For 17 films with (110) faces that contain arsenic, the electron affinity, ionisation energy and minimum direct gap given below were calculated with r2SCAN using VASP 6.6.1.

| crystal | crystal structure | film | electron affinity (eV) | ionisation energy (eV) | minimum direct gap (eV) |
|---|---|---|---|---|---|
| Al3As2N(110) | – | 12 Å, N at the surface | 4.5 | 4.7 | 0.3 |
| ZnSnAs2(110) | I-42d | 6.2 Å | 4.9 | 5.1 | 0.7 |
| BeSnAs2(110) | I-42d | 11.9 Å | 4.5 | 5.1 | 1.0 |
| In2SbAs(110) | I-42d | 8.9 Å | 3.9 | 5.0 | 1.1 |
| InAs(110) | zinc blende | 6.4 Å | 4.4 | 5.1 | 1.1 |
| CdGeAs2(110) | I-42d | 4.3 Å | 4.4 | 5.5 | 1.2 |
| Al3SbAs2(110) | – | 12 Å, Sb at the surface | 4.2 | 4.9 | 1.2 |
| Al7Sb2As5(110) | – | 14 Å, Sb at the surface | 4.4 | 5.0 | 1.3 |
| Al2SbAs(110) | – | 9 Å, As at the surface | 4.1 | 5.2 | 1.3 |
| MgSnAs2(110) | I-42d | 8.6 Å | 4.3 | 5.4 | 1.3 |
| GaAs(110) | zinc blende | 10.1 Å | 4.1 | 5.2 | 1.4 |
| Al7As5P2(110) | – | 14 Å, P at the surface | 4.4 | 5.6 | 1.7 |
| AlAs(110) | – | 14 Å, As at the surface | 4.4 | 5.6 | 1.7 |
| BAs(110) | zinc blende | 6.8 Å | 4.8 | 5.5 | 1.9 |
| Al2AsP(110) | Pmn2_1 | 6.8 Å | 3.8 | 5.8 | 2.2 |
| ScAsO4(110) | I4_1/amd | 4.8 Å | 4.2 | 8.2 | 4.0 |
| YAsO4(110) | I4_1/amd | 7.5 Å | 3.7 | 7.9 | 4.2 |

- Crystals with a higher ionisation energy mostly have a larger minimum direct gap as well.
- ZnSnAs2(110) and Al3SbAs2(110) go against this tendency: ZnSnAs2(110) has the higher ionisation energy (5.1 eV against 4.9 eV), yet its minimum direct gap, 0.7 eV, is smaller than that of Al3SbAs2(110), 1.2 eV.
- The largest minimum direct gap belongs to YAsO4(110), at 4.2 eV. The smallest belongs to Al3As2N(110), at 0.3 eV.